Calculation of volume per atom, elastic constant C12, Young's modulus and density for crystals of space group P3m1

The table lists the volume per atom, elastic constant C12, Young's modulus and density of 12 crystals of space group P3m1, as calculated at the SevenNet-0 level with SevenNet.

```json
[
  {"crystal": "Mg4SiGeO8", "volume per atom (Å³)": 11.09, "C12 (GPa)": 71, "Young's modulus (GPa)": 142, "density (g/cm³)": 3.487},
  {"crystal": "Li3LaSeC", "volume per atom (Å³)": 16.02, "C12 (GPa)": 45, "Young's modulus (GPa)": 90, "density (g/cm³)": 4.331},
  {"crystal": "Si3SnC2", "volume per atom (Å³)": 15.58, "C12 (GPa)": 38, "Young's modulus (GPa)": 85, "density (g/cm³)": 4.033},
  {"crystal": "MgZn2SeS2", "volume per atom (Å³)": 22.32, "C12 (GPa)": 47, "Young's modulus (GPa)": 64, "density (g/cm³)": 3.697},
  {"crystal": "Zn6Hg2SeS7", "volume per atom (Å³)": 22.22, "C12 (GPa)": 48, "Young's modulus (GPa)": 62, "density (g/cm³)": 5.122},
  {"crystal": "AlCuAg", "volume per atom (Å³)": 15.19, "C12 (GPa)": 94, "Young's modulus (GPa)": 58, "density (g/cm³)": 7.228},
  {"crystal": "Al2GaSb3", "volume per atom (Å³)": 30.22, "C12 (GPa)": 36, "Young's modulus (GPa)": 46, "density (g/cm³)": 4.477},
  {"crystal": "ZrHfSnSe6", "volume per atom (Å³)": 24.89, "C12 (GPa)": 53, "Young's modulus (GPa)": 43, "density (g/cm³)": 6.392},
  {"crystal": "ZnHg2S3", "volume per atom (Å³)": 24.69, "C12 (GPa)": 41, "Young's modulus (GPa)": 41, "density (g/cm³)": 6.308},
  {"crystal": "Sn2PbTe2Se", "volume per atom (Å³)": 32.02, "C12 (GPa)": 31, "Young's modulus (GPa)": 34, "density (g/cm³)": 6.731},
  {"crystal": "Hg6TeSe5", "volume per atom (Å³)": 31.86, "C12 (GPa)": 37, "Young's modulus (GPa)": 22, "density (g/cm³)": 7.495},
  {"crystal": "Cd2SbBr", "volume per atom (Å³)": 36.19, "C12 (GPa)": 35, "Young's modulus (GPa)": 17, "density (g/cm³)": 4.892}
]
```

A higher elastic constant C12 is, in most cases, accompanied by a smaller volume per atom. Not every pair fits. For ZrHfSnSe6 the elastic constant C12 is 53 GPa and the volume per atom is 24.89 Å³. For Si3SnC2 they are 38 GPa and 15.58 Å³. The volume per atom of ZrHfSnSe6 is larger, although its elastic constant C12 is higher. Among the crystals listed, the elastic constant C12 is highest for AlCuAg, at 94 GPa, and lowest for Sn2PbTe2Se, at 31 GPa.